Calculations with HSE06 in the unnamed plane-wave code were carried out for 9 tantalum-doped crystals. The table gives the resulting substitution energy and maximum gap near the Fermi level.

```
crystal    crystal structure                      defect  substitution energy (eV)  max. gap near the Fermi level (eV)
KNbO3                   Amm2  Ta-doped, cell of 40 atoms                    −0.680                               3.592
Cu2ZnSnS4                I-4  Ta-doped, cell of 32 atoms                    −0.461                               0.970
MgMoO4                  C2/m  Ta-doped, cell of 24 atoms                     0.070                               3.535
Sr2TiO4               I4/mmm  Ta-doped, cell of 63 atoms                     1.232                               3.350
Ca2Sn3O8                C2/m  Ta-doped, cell of 26 atoms                    −2.407                               3.879
SnO2                P4_2/mnm  Ta-doped, cell of 24 atoms                    −2.727                               3.032
SrTiO3                I4/mcm  Ta-doped, cell of 40 atoms                     6.678                               2.930
CdGeP2                 I-42d  Ta-doped, cell of 32 atoms                     0.368                               0.686
BiFeO3                   R3c  Ta-doped, cell of 40 atoms                    −3.002                               1.742
```

The table does not suggest any clear connection between the maximum gap near the Fermi level and the substitution energy. Ta-doped Ca2Sn3O8 shows the largest maximum gap near the Fermi level, 3.879 eV, whereas Ta-doped CdGeP2 shows the smallest, 0.686 eV. All defects are taken as neutral. Their energies are given for exchange of atoms with the pure elements.